**Computed values of volume per atom and density for crystals that contain magnesium**

In the following table I have gathered the volume per atom and density of 14 crystals that contain magnesium, which were obtained from LDA calculations carried out in VASP. The mean atomic mass is included for comparison, and it is obtained from the chemical formula rather than from the calculations. With LDA, the volumes generally come out slightly smaller than measured, and the densities correspondingly slightly higher.

```
crystal   structure  volume per atom (Å³)  density (g/cm³)  mean atomic mass (u)
MgRe3         Fm-3m                  14.4            16.79                   146
MgAu3    Cu3Au type                  16.4            15.58                   154
MgRh      CsCl type                  14.1             7.48                    64
MgZn3    Cu3Au type                  14.8             6.20                    55
MgNiGe         Pnma                  14.3             6.03                    52
Mg3SnO        Pm-3m                  15.7             4.41                    42
MgTi2        P6/mmm                  16.8             3.95                    40
LaMg3        P4/mmm                  25.9             3.39                    53
Mg2NCl         R-3m                  13.3             3.07                    25
Mg2C3          C2/m                  10.4             2.71                    17
MgSc      CsCl type                  21.6             2.67                    35
MgC2       P4_2/mnm                  12.2             2.20                    16
MgF2           C2/m                  17.1             2.02                    21
LiMg           Pmma                  18.8             1.38                    16
```

Knowing the volume per atom of a crystal in this table does not give a clear indication of its density. The relation used here is that density is the mean atomic mass divided by the volume per atom, where a mass in u and a volume in Å³ give g/cm³ after multiplication by 1.6605. The volume per atom ranges from 10.4 Å³ for Mg2C3, which has the smallest volume per atom, up to 25.9 Å³ for LaMg3, which has the largest volume per atom.